Calculations with PET-MAD-S 1.6 in UPET 0.3.1 have now been completed for 9 crystals of space group Pca2_1, and the table presents the resulting density and lattice parameter a. Unlike the other columns, the mean atomic mass was not calculated but derived from the formula.

| crystal | mean atomic mass (u) | density (g/cm³) | a (Å) |
|---|---|---|---|
| In2AsP | 83.88 | 5.6 | 7.354 |
| PdSnS | 85.73 | 7.3 | 6.195 |
| CuSeS | 58.19 | 5.5 | 5.947 |
| ZnSnN2 | 53.03 | 6.5 | 5.845 |
| ScAlN2 | 24.99 | 3.5 | 5.734 |
| ZrO2 | 41.07 | 6.0 | 5.284 |
| HfO2 | 70.16 | 10.5 | 5.247 |
| BeSiN2 | 16.28 | 3.2 | 4.977 |
| AlBN2 | 16.45 | 3.5 | 4.788 |

The values of lattice parameter a are bounded by those of In2AsP and AlBN2, at 7.354 Å and 4.788 Å respectively. The table shows a tendency for mean atomic mass and lattice parameter a to increase together, though not without exceptions. HfO2 and ZnSnN2 form an exception: the higher mean atomic mass belongs to HfO2 (70.16 u, compared with 53.03 u), whereas its lattice parameter a (5.247 Å) is smaller than that of ZnSnN2 (5.845 Å). The 4 crystals that contain nitrogen have a mean lattice parameter a of 5.336 Å, compared with 6.005 Å for the others.